# Computed minimum direct gap and effective hole mass, crystals that contain titanium

Given: the minimum direct gap and effective hole mass of 10 crystals that contain titanium, as calculated with r2SCAN in VASP. Structures: relaxed with PBEsol before the calculations reported here. Unlike the other columns, the mean atomic mass comes from the formula, not from the calculations.

```
crystal                minimum direct gap (eV)  mean atomic mass (u)  hole mass (mₑ)
ZrHf2TiSe8 (I-4)                          0.48                  94.0             0.4
Ti2SnPbO6 (Fm-3m)                         1.53                  51.8             0.4
ZrTiPb2O6 (Fm-3m)                         2.91                  64.9             0.5
ZrHf2TiS8 (I-4)                           0.94                  62.7             0.6
SrCaTiSnO6 (Pmmm)                         3.47                  39.0             1.1
BaTiAl2O6 (I-42m)                         2.02                  33.5             1.2
Li4Ti2SiSnO10 (P-4m2)                     4.06                  23.9             1.6
Ti3Si3N8 (P-6)                            2.49                  24.3             1.8
Y2TiGeO6 (R32)                            0.86                  39.4             2.3
Ti2GeO6 (C222)                            4.21                  29.4             2.3
```

Ti2GeO6 has the largest minimum direct gap in the table, 4.21 eV. ZrHf2TiSe8 has the smallest minimum direct gap, 0.48 eV. As a tendency, the minimum direct gap is smaller where the mean atomic mass is higher.

ZrTiPb2O6 and Y2TiGeO6 go against it. Although the mean atomic mass of ZrTiPb2O6 (64.9 u) is higher than that of Y2TiGeO6 (39.4 u), its minimum direct gap (2.91 eV) is larger than the 0.86 eV of Y2TiGeO6. Another exception follows from SrCaTiSnO6 and Ti3Si3N8. Although SrCaTiSnO6 has a higher mean atomic mass (39.0 u, against 24.3 u for Ti3Si3N8), its minimum direct gap is larger: 3.47 eV against 2.49 eV. SrCaTiSnO6 and Y2TiGeO6 nearly match in mean atomic mass (39.0 u, 39.4 u). In minimum direct gap they clearly do not (3.47 eV, 0.86 eV). For the 7 crystals that contain oxygen, the mean minimum direct gap is 2.72 eV. For the rest it is 1.30 eV.